In CP2K, with PBE+D4, the effective electron mass, effective hole mass and minimum direct gap were calculated for 6 crystals of space group R3m, and the table reports the results. The crystal structures had been relaxed with PBEsol before these calculations.

| crystal | electron mass (mₑ) | hole mass (mₑ) | minimum direct gap (eV) |
|---|---|---|---|
| Al2Ga3P5 | 0.37 | 0.3 | 1.863 |
| Zn5SeS4 | 0.16 | 0.4 | 1.633 |
| ZnSe | 0.10 | 0.2 | 1.333 |
| AlGa3As3P | 0.07 | 0.1 | 0.952 |
| Al2Ga3As5 | 0.06 | 0.1 | 0.881 |
| Al2Ga3Sb5 | 0.03 | 0.1 | 0.417 |

Of all entries, Al2Ga3P5 shows the largest minimum direct gap and Al2Ga3Sb5 the smallest, with 1.863 eV and 0.417 eV respectively. The order by effective electron mass and the order by minimum direct gap are identical, without exception. For Al2Ga3P5 1.863 eV, Al2Ga3As5 0.881 eV, Al2Ga3Sb5 0.417 eV, which differ only in one element taken further down its group, the minimum direct gap goes down at each step.